Below are transverse speed of sound and formation energy of 14 crystals of three elements, all computed with PET-MAD-S 1.6 using UPET.

\begin{tabular}{lrr}
\hline
crystal & transverse speed of sound (km/s) & formation energy (eV/atom) \\
\hline
Si5SnC6 (Pm) & 6.208 & -0.0813 \\
BeGeAs2 (I-42d) & 3.256 & -0.2358 \\
Rb2LiAu3 (P-3m1) & 1.207 & -0.3281 \\
ZrIn3N4 (Pm-3m) & 3.647 & -0.3722 \\
LiSbTe2 (R-3m) & 1.884 & -0.5130 \\
Al5As4P (I-4m2) & 3.459 & -0.6351 \\
TaNbAs2 (Imm2) & 3.011 & -0.7084 \\
ZrTa3C4 (Pmmm) & 3.475 & -0.8136 \\
Li3TlSe3 (Pm-3m) & 2.160 & -0.8338 \\
Ca3SnTe4 (Pm-3m) & 2.339 & -1.5195 \\
TiTaN2 (P-6m2) & 4.344 & -1.6412 \\
Hf4SeS7 (R3m) & 2.240 & -1.7947 \\
YSc2N3 (P4/mmm) & 5.411 & -2.0764 \\
Ca2Cl3F (Pmn2\_1) & 2.654 & -3.0628 \\
\hline
\end{tabular}

The highest formation energy belongs to Si5SnC6 (-0.0813 eV/atom), the lowest to Ca2Cl3F (-3.0628 eV/atom). Sorting by the formation energy gives no clear trend in the transverse speed of sound.